Listed below are the band gap and surface energy of 9 films with (100) faces, as calculated in VASP with r2SCAN.

| crystal | crystal structure | film | band gap (eV) | surface energy (J/m²) |
|---|---|---|---|---|
| SrAuSi3(100) | I4mm | 8.8 Å | 0.000 | 0.747 |
| TiSi(100) | Pnma | 12.9 Å | 0.000 | 2.474 |
| NaZnSb(100) | P4/nmm | 11.0 Å | 0.210 | 0.423 |
| GaB2As3(100) | Imm2 | 5.4 Å | 0.227 | 1.025 |
| ZnCd2Se2S(100) | I-4m2 | 10.5 Å | 1.829 | 0.409 |
| K5Br2Cl3(100) | C2/m | 19.9 Å | 4.425 | 0.357 |
| CO2(100) | P4_12_12 | 6.0 Å | 5.313 | 0.208 |
| SiO2(100) | rutile | 4.2 Å | 5.529 | 1.330 |
| BeO(100) | P4_2/mnm | 11.5 Å | 6.494 | 0.976 |

The surface energy does not appear to follow the band gap in any consistent way across this set of crystals. The surface energy ranges from 0.208 J/m² for CO2(100) to 2.474 J/m² for TiSi(100).